We report here the density and mean nearest-neighbour distance of 7 crystals that contain platinum, as calculated at the PBEsol level in VASP 6.6.1. The mean atomic mass given in the table is derived from the composition alone and is not a result of the calculations.

```
crystal,structure,density (g/cm³),mean nearest-neighbour distance (Å),mean atomic mass (u)
Ba2LiPtAs2,P-6m2,6.82,2.820,104.4
NiPd4PtSi3,Pm,10.38,2.414,84.9
AuPt,Cmmm,20.23,2.778,196.0
Pt2SeS,P4_2,11.45,2.360,125.3
Pt6Si2Ge,Cmmm,15.29,2.467,144.4
AlAgPtRu,P-43m,12.24,2.657,107.8
Pt2Si,Pnnm,15.54,2.421,139.4
```

Values of the mean nearest-neighbour distance range from 2.360 Å for Pt2SeS to 2.820 Å for Ba2LiPtAs2. For the crystals in the table, the mean nearest-neighbour distance and the mean atomic mass appear to be unrelated. The mean nearest-neighbour distance of NiPd4PtSi3 (2.414 Å) is close to that of Pt2Si (2.421 Å), whereas their mean atomic masses differ appreciably (84.9 u and 139.4 u).